The table lists the calculated ionisation energy, minimum direct gap and electron affinity of 6 films with (11-20) faces. All values were obtained with HSE06 in VASP. The crystal structures were relaxed beforehand with PBE.

| crystal | crystal structure | film | ionisation energy (eV) | minimum direct gap (eV) | electron affinity (eV) |
|---|---|---|---|---|---|
| AlGa2SbP2(11-20) | P3m1 | 8.1 Å | 5.472 | 1.9 | 3.855 |
| AlInBiSb(11-20) | R3m | 6.9 Å | 4.842 | 0.8 | 4.337 |
| ZnBeO2(11-20) | P3m1 | 5.9 Å | 7.297 | 4.2 | 3.066 |
| InCuO2(11-20) | R-3m | 10.1 Å | 5.453 | 1.4 | 4.051 |
| GaIn2Sb2As(11-20) | P3m1 | 6.7 Å | 5.127 | 1.2 | 4.248 |
| Al2AsP(11-20) | P3m1 | 7.9 Å | 6.121 | 2.5 | 3.608 |

The order of the crystals by ionisation energy is reversed without exception when they are ordered by electron affinity. The electron affinity ranges from 3.066 eV for ZnBeO2(11-20) to 4.337 eV for AlInBiSb(11-20). Averaged over the 3 crystals that contain indium, the electron affinity is 4.212 eV. For the other crystals, the average is 3.510 eV.